## Calculated change in volume per atom, substitution energy and density of states near the Fermi level, tantalum-doped crystals that contain sulfur

The change in volume per atom, substitution energy and density of states near the Fermi level given here for 7 tantalum-doped crystals that contain sulfur came from rev-vdW-DF2 calculations run in VASP.

| crystal | crystal structure | defect | change in volume (%) | substitution energy (eV) | DOS within 0.4 eV of the Fermi level (states/eV per atom) |
|---|---|---|---|---|---|
| NbW2MoS8 | Pmm2 | Ta-doped, cell of 24 atoms | 1.18 | -0.661 | 0.432 |
| NbReW2S8 | Pmm2 | Ta-doped, cell of 24 atoms | 1.28 | -0.629 | 0.420 |
| VS2 | P6_3/mmc | Ta-doped, cell of 24 atoms | 2.43 | -0.323 | 0.536 |
| NbSnSe2S2 | P3m1 | Ta-doped, cell of 24 atoms | 0.15 | 0.063 | 0.366 |
| TiPtS4 | P-3m1 | Ta-doped, cell of 24 atoms | 1.11 | 0.779 | 0.294 |
| HfWTe3S | P3m1 | Ta-doped, cell of 24 atoms | -1.45 | 1.180 | 0.492 |
| ZrPtSe2S2 | P3m1 | Ta-doped, cell of 24 atoms | -1.57 | 1.813 | 0.215 |

Where the substitution energy was higher, the change in volume per atom was mostly smaller. Ta-doped VS2 and Ta-doped NbW2MoS8 did not fit this. The substitution energy of Ta-doped VS2 was higher (-0.323 eV against -0.661 eV), but its change in volume per atom, 2.43 %, was larger than the 1.18 % of Ta-doped NbW2MoS8. The mean substitution energy was -0.409 eV for the 3 crystals that contain niobium and 0.862 eV for the rest.

Each defect was neutral, and its energy was referenced to the pure elements with which atoms were exchanged.